## Computed ionisation energy, minimum direct gap and electron affinity for films that contain gallium

Here are 9 films that contain gallium, each with its ionisation energy, minimum direct gap and electron affinity. The numbers come from calculations with LDA, run in VASP. The crystal structures were relaxed beforehand with PBE.

```
crystal             crystal structure    film  ionisation energy (eV)  minimum direct gap (eV)  electron affinity (eV)
AlGaO3(0001)                      R-3   4.5 Å                     6.3                    2.632                    3.64
LiGaSe2(11-20)                    R3m   4.1 Å                     6.5                    2.470                    4.03
Al3GaInAs5(11-20)                 R3m   4.1 Å                     5.7                    1.849                    3.91
GaN(110)                  zinc blende   4.8 Å                     5.9                    1.628                    4.76
AlGa4P5(100)                    I-4m2   7.8 Å                     5.6                    1.613                    4.42
GaAlSb2(11-20)                    R3m   4.4 Å                     5.2                    1.304                    4.09
Al3Ga2SbAs4(11-20)                R3m   8.3 Å                     5.3                    1.264                    4.35
Ga2AsN(11-20)                     R3m   7.3 Å                     5.2                    0.547                    4.72
GaAs(110)                 zinc blende  22.4 Å                     5.1                    0.410                    4.67
```

In most cases, the crystals with the larger minimum direct gap also show the higher ionisation energy. AlGaO3(0001) and LiGaSe2(11-20) break the pattern. The minimum direct gap of AlGaO3(0001), 2.632 eV, is larger than the 2.470 eV of LiGaSe2(11-20). Even so, its ionisation energy is lower: 6.3 eV against 6.5 eV. On average, the ionisation energy is 5.3 eV for the 4 crystals that contain arsenic. For the rest, it is 5.9 eV.